## Formation energy, Debye temperature, shear modulus and elastic constant C12: values for crystals of space group P3m1

For each of 9 crystals of space group P3m1, the table records the formation energy, Debye temperature, shear modulus and elastic constant C12 as calculated with LDA in CP2K.

| crystal | formation energy (eV/atom) | elastic Debye temperature (K) | shear modulus (GPa) | C12 (GPa) |
|---|---|---|---|---|
| ZnCdSe2 | -0.5793 | 224.3 | 21.6 | 48.1 |
| Al2GaAs2P | -0.4804 | 407.4 | 46.0 | 48.7 |
| Ga2InP3 | -0.3249 | 382.1 | 46.1 | 49.1 |
| Ge2SnTe2Se | -0.1515 | 237.4 | 28.9 | 23.6 |
| Si5Ge | 0.0075 | 566.7 | 64.4 | 51.3 |
| Si3Ge | 0.0229 | 536.0 | 63.3 | 51.0 |
| Si3C | 0.2988 | 647.5 | 63.1 | 59.7 |
| SiGePbC | 0.6153 | 360.8 | 59.9 | 56.9 |
| GeSn2C | 0.7268 | 308.5 | 42.1 | 55.3 |

No crystal in the table exceeds the elastic constant C12 of Si3C, which is 59.7 GPa, and none falls below that of Ge2SnTe2Se, which is 23.6 GPa. There is a general tendency for the formation energy to be higher in crystals with a higher elastic constant C12. One exception is Al2GaAs2P: its elastic constant C12 of 48.7 GPa is higher than the 23.6 GPa of Ge2SnTe2Se, but its formation energy, -0.4804 eV/atom, is lower than that of Ge2SnTe2Se, -0.1515 eV/atom. The 3 crystals that contain carbon have a mean elastic constant C12 of 57.3 GPa, against 45.3 GPa for the others. Such calculations leave open whether each of these crystals can be made, and some of them exist only on paper.